Mean nearest-neighbour distance and surface energy, calculated with PET-MAD-S 1.6+D3(BJ) in UPET, for 7 films with (110) faces that contain nitrogen. Values are below.

| crystal | crystal structure | film | mean nearest-neighbour distance (Å) | surface energy (J/m²) |
|---|---|---|---|---|
| Sc2InN3(110) | I4/mmm | 6.7 Å | 2.216 | 1.5 |
| YScInN3(110) | I4mm | 7.1 Å | 2.248 | 1.3 |
| ScAlN2(110) | P4/mmm | 8.6 Å | 2.062 | 1.6 |
| Sc3Al2N5(110) | I4/mmm | 6.5 Å | 2.051 | 1.6 |
| InN(110) | zinc blende | 10.6 Å | 2.115 | 1.7 |
| NbNO(110) | I4_1md | 7.0 Å | 1.879 | 1.7 |
| InAlN2(110) | I-42d | 10.0 Å | 1.914 | 2.2 |

As mean nearest-neighbour distance goes up, surface energy mostly goes down. A few rows do not fit. Not all pairs follow. For InN(110), mean nearest-neighbour distance is 2.115 Å and surface energy is 1.7 J/m². For Sc3Al2N5(110), mean nearest-neighbour distance is 2.051 Å and surface energy is 1.6 J/m². So the larger mean nearest-neighbour distance comes with the higher surface energy here.